# Computed transverse speed of sound and elastic constant C33 of crystals that contain carbon

For 8 crystals that contain carbon, the table gives transverse speed of sound and elastic constant C33. The values come from SevenNet-l3i5 calculations run in SevenNet 0.13.0.

```
crystal     structure  transverse speed of sound (km/s)  C33 (GPa)
Cd4CF4         I4/mmm                              1.73     148.52
NbWC             P3m1                              2.48     333.10
ZrW3C4           R-3m                              2.17     384.51
VWC              P3m1                              2.80     404.63
HfNbCN           P3m1                              3.57     521.74
TiTa2Mo2C5     I4/mmm                              3.47     525.15
NbVCN            P3m1                              3.84     542.78
HfTa2C3        I4/mmm                              3.46     608.58
```

NbVCN and Cd4CF4 mark the two ends of the range in transverse speed of sound, with 3.84 km/s and 1.73 km/s. Crystals with a higher elastic constant C33 mostly have a higher transverse speed of sound as well.

HfTa2C3 and HfNbCN go against this: HfTa2C3 has the higher elastic constant C33 of the two (608.58 GPa against 521.74 GPa), yet its transverse speed of sound is lower, 3.46 km/s against 3.57 km/s. The mean transverse speed of sound is 2.48 km/s among the 3 crystals that contain tungsten and 3.21 km/s among the others.